Results on densities of states near the Fermi level for crystals that contain gallium

The table below lists the densities of states near the Fermi level of 20 crystals that contain gallium, as calculated with LDA in VASP. Prior to these calculations, the crystal structures had been relaxed with PBEsol. The column for mean atomic mass requires no calculation, since it is determined by the formula.

| crystal | structure | DOS within 0.2 eV of the Fermi level (states/eV per atom) | mean atomic mass (u) |
|---|---|---|---|
| Cr6AlGa | Pm-3 | 0.67 | 51 |
| Al6Ga | C2/m | 0.39 | 33 |
| GaInSbN | P3m1 | 0.22 | 80 |
| MnGaNi2 | I4/mmm | 0.63 | 61 |
| Hf2GaRh | Pmmm | 0.84 | 132 |
| GaRu3 | P6_3/mmc | 1.42 | 93 |
| AlGaCu | half-Heusler | 0.29 | 53 |
| CaGaAgSb2 | P3m1 | 0.29 | 92 |
| AlGaMo6 | Pm-3 | 0.44 | 84 |
| Ti2GaRh | Pmmm | 1.02 | 67 |
| Al2Ga2PdGe | R3m | 0.31 | 62 |
| GaFe3 | Fm-3m | 0.90 | 59 |
| AlGaW6 | Pm-3 | 0.40 | 150 |
| Ti6GaAs | P-6m2 | 0.92 | 54 |
| Zr3Ga2 | P4/mbm | 1.07 | 83 |
| Ga2Ag3Au3 | P-6m2 | 0.36 | 132 |
| GaCo4Ge3 | R3 | 0.87 | 65 |
| AlGa | R-3m | 0.41 | 48 |
| AlGa3As3N | Pm | 0.04 | 59 |
| GaAgTeSe | P3m1 | 0.37 | 96 |

Among all entries, the density of states near the Fermi level is highest for GaRu3, with 1.42 states/eV per atom, and lowest for AlGa3As3N, with 0.04 states/eV per atom. For these crystals, mean atomic mass and density of states near the Fermi level appear to vary independently of each other. An almost identical mean atomic mass, 53 u for AlGaCu and 54 u for Ti6GaAs, does not lead to a similar density of states near the Fermi level. The values are 0.29 states/eV per atom and 0.92 states/eV per atom. The 8 crystals that contain aluminium have a mean density of states near the Fermi level of 0.37 states/eV per atom, compared with 0.74 states/eV per atom for the others.